Density of states near the Fermi level and mean nearest-neighbour distance for a set of crystals of space group I4/mmm

We calculated the density of states near the Fermi level and mean nearest-neighbour distance for 8 crystals of space group I4/mmm and collected the results in the table below. The method was PBE, and the program was CP2K 2026.2. The mean atomic mass depended only on the formula, so it was not part of the calculated results.

```
crystal   mean atomic mass (u)  DOS within 0.2 eV of the Fermi level (states/eV per atom)  mean nearest-neighbour distance (Å)
Hf4RuN5                  88.51                                                        0.3                                 2.19
LaSi2                    65.03                                                        0.4                                 2.49
CaPd2P2                  62.97                                                        0.4                                 2.51
LaRh2Ge2                 98.00                                                        0.6                                 2.65
SrHg2Si2                108.99                                                        0.2                                 2.75
Ti2Sb                    72.50                                                        0.9                                 2.79
LaScPb                  130.36                                                        1.5                                 3.22
La2Sb                   133.19                                                        1.3                                 3.34
```

Of all the crystals, La2Sb had the largest mean nearest-neighbour distance (3.34 Å), while Hf4RuN5 had the smallest (2.19 Å). The mean nearest-neighbour distance and the density of states near the Fermi level tended to move together. Crystals whose mean nearest-neighbour distance was larger mostly had a density of states near the Fermi level that was higher. The trend did not hold for every pair. SrHg2Si2 had the larger mean nearest-neighbour distance (2.75 Å against 2.49 Å), yet its density of states near the Fermi level (0.2 states/eV per atom) was lower than that of LaSi2 (0.4 states/eV per atom). We compared SrHg2Si2 and Ti2Sb, which had nearly the same mean nearest-neighbour distance: 2.75 Å and 2.79 Å. Their density of states near the Fermi level came out clearly different, at 0.2 states/eV per atom and 0.9 states/eV per atom.